**Computed values of density of states near the Fermi level and work function for films that contain titanium**

The 9 films that contain titanium in the table below are compared by their density of states near the Fermi level and work function, which were computed with GPAW 26.7.0 at the LDA level. These calculations start from crystal structures which had been relaxed with r2SCAN beforehand.

```
crystal,crystal structure,film,DOS within 0.2 eV of the Fermi level (states/eV per atom),work function (eV)
ZrTiCN(110),P4/mmm,11.2 Å,0.36,3.47
TiMoN(110),I4_1md,7.4 Å,0.89,3.82
Ti2MoSi6(001),C222,19.4 Å,0.52,3.93
TiSi(100),Cmmm,3.6 Å,1.42,3.98
Ti2SiGe(010),C2/m,7.3 Å,0.82,4.22
TiTaSi2Ge2(110),F222,8.5 Å,0.64,4.41
TiRu(110),CsCl type,10.8 Å,0.70,4.74
TiAlCu2(110),Heusler,8.4 Å,0.65,4.76
TiPtGe2(010),Pmc2_1,12.9 Å,0.69,5.10
```

The two ends of the range of work function are TiPtGe2(010), with the largest work function of 5.10 eV, and ZrTiCN(110), with the smallest work function of 3.47 eV. There is no clear link between the density of states near the Fermi level and the work function in the data collected here. If the table is split into the 3 crystals that contain germanium and the others, the mean work function is 4.58 eV for the first group and 4.12 eV for the second.